# Computed values of band gap and ionisation energy for films with (10-10) faces that contain nitrogen

The following values of band gap and ionisation energy were computed for 10 films with (10-10) faces that contain nitrogen. All calculations were performed with r2SCAN in VASP. All structures used here had been relaxed beforehand, with PBEsol.

| crystal | crystal structure | film | band gap (eV) | ionisation energy (eV) |
|---|---|---|---|---|
| Sc2InN3(10-10) | P-3m1 | 8.4 Å | 0.4 | 3.70 |
| InN(10-10) | wurtzite | 9.2 Å | 0.5 | 5.26 |
| GaIn3N4(10-10) | – | 12 Å, Ga at the surface | 0.5 | 5.59 |
| Al2InN3(10-10) | – | 8 Å, In at the surface | 0.8 | 4.85 |
| Sc5AlN6(10-10) | P31m | 5.4 Å | 1.2 | 3.13 |
| ScAl2N3(10-10) | – | 8 Å, Sc at the surface | 2.0 | 3.71 |
| GaN(10-10) | wurtzite | 5.5 Å | 2.3 | 5.95 |
| AlN(10-10) | wurtzite | 8.1 Å | 3.1 | 5.86 |
| Al2BN3(10-10) | – | 8 Å, B at the surface | 3.7 | 6.71 |
| BN(10-10) | wurtzite | 8.8 Å | 4.3 | 6.57 |

On the whole, a larger band gap is accompanied by a higher ionisation energy, though some exceptions occur. An exception to this is found in ScAl2N3(10-10) and GaIn3N4(10-10). The band gap of ScAl2N3(10-10) is larger (2.0 eV against 0.5 eV), yet its ionisation energy is lower, at 3.71 eV compared with 5.59 eV. Of the crystals listed, BN(10-10) has the largest band gap (4.3 eV), while Sc2InN3(10-10) has the smallest band gap (0.4 eV).